Below are 9 crystals that contain titanium. Their density of states near the Fermi level, formation energy and mean nearest-neighbour distance were calculated with PBE. The program was VASP 6.6.1. The mean atomic mass was not calculated. It is taken from the formula.

```
crystal             DOS within 0.2 eV of the Fermi level (states/eV per atom)  mean atomic mass (u)  formation energy (eV/atom)  mean nearest-neighbour distance (Å)
SrTiSnPbS6 (F-43m)                                                       0.28                  65.4                     -0.7446                                 2.62
TiCoNiSi6 (I4mm)                                                         0.35                  37.1                     -0.3831                                 2.36
BaSrTiRuO6 (P4mm)                                                        0.39                  47.0                     -2.4559                                 2.14
TiAlIr2 (P4/mmm)                                                         0.40                 114.8                     -0.9123                                 2.68
TiPtSiGe (Pmn2_1)                                                        0.41                  85.9                     -0.5525                                 2.55
TiW4 (C2/m)                                                              0.64                 156.6                     -0.0676                                 2.73
TiP (NiAs type)                                                          0.76                  39.4                     -1.1497                                 2.51
TiCoSn (P6_3/mmc)                                                        0.88                  75.2                     -0.3051                                 2.63
TiNbMo2 (P2/m)                                                           1.19                  83.2                     -0.0626                                 2.74
```

As a rule, a larger mean nearest-neighbour distance goes with a higher mean atomic mass in this table. Not every pair follows the trend. For TiCoSn, the mean nearest-neighbour distance is 2.63 Å and the mean atomic mass is 75.2 u. For TiPtSiGe, they are 2.55 Å and 85.9 u. So TiCoSn has the larger mean nearest-neighbour distance but the lower mean atomic mass.

TiNbMo2 has the largest mean nearest-neighbour distance, with 2.74 Å. BaSrTiRuO6 has the smallest, with 2.14 Å. A similar mean nearest-neighbour distance does not mean a similar mean atomic mass. TiW4 and TiNbMo2 show this. Their mean nearest-neighbour distances are 2.73 Å and 2.74 Å, their mean atomic masses 156.6 u and 83.2 u.